## Calculated maximum shift of a host atom and maximum atomic spin moment for oxygen interstitials

The maximum shift of a host atom and maximum atomic spin moment in the following table were computed in the unnamed plane-wave code with PBEsol, for 14 oxygen interstitials.

| crystal | crystal structure | defect | max. shift of a host atom (Å) | max. spin moment of an atom (μB) |
|---|---|---|---|---|
| Sr2AlMoO6 | Fm-3m | O interstitial, cell of 41 atoms | 0.659 | 0.34 |
| FeNi3B4 | Pm | O interstitial, cell of 33 atoms | 0.389 | 0.37 |
| NiPt3 | Cu3Au type | O interstitial, cell of 33 atoms | 0.327 | 0.73 |
| La2CoCuO6 | R-3 | O interstitial, cell of 41 atoms | 0.630 | 0.93 |
| CrMo3N4 | P-3m1 | O interstitial, cell of 33 atoms | 0.453 | 1.02 |
| Li6PBrO5 | F-43m | O interstitial, cell of 53 atoms | 0.155 | 1.30 |
| NaMnP | P4/nmm | O interstitial, cell of 25 atoms | 0.071 | 1.82 |
| MnAlFe2 | Heusler | O interstitial, cell of 33 atoms | 0.330 | 2.06 |
| BaMnO3 | cubic perovskite | O interstitial, cell of 41 atoms | 0.672 | 2.17 |
| Sr3Fe2CuO6 | P4/mmm | O interstitial, cell of 49 atoms | 0.191 | 3.04 |
| MgMn4O6 | P-1 | O interstitial, cell of 34 atoms | 1.260 | 3.57 |
| FeBO3 | R-3c | O interstitial, cell of 41 atoms | 0.729 | 3.59 |
| Sc2MnPt9 | P4/mmm | O interstitial, cell of 25 atoms | 0.268 | 3.75 |
| MnPt7 | Fm-3m | O interstitial, cell of 33 atoms | 0.284 | 3.81 |

The smallest maximum atomic spin moment belongs to the O interstitial in Sr2AlMoO6, at 0.34 μB. The largest belongs to the O interstitial in MnPt7, at 3.81 μB. Comparing the maximum atomic spin moment with the maximum shift of a host atom, there is no clear relation between them for this set of crystals. For the 6 crystals that contain manganese, the average maximum atomic spin moment is 2.86 μB. For all the others it is 1.42 μB. The O interstitial in MgMn4O6 and the O interstitial in FeBO3 are a useful pair here: almost the same maximum atomic spin moment (3.57 μB versus 3.59 μB), but a clearly different maximum shift of a host atom (1.260 Å versus 0.729 Å).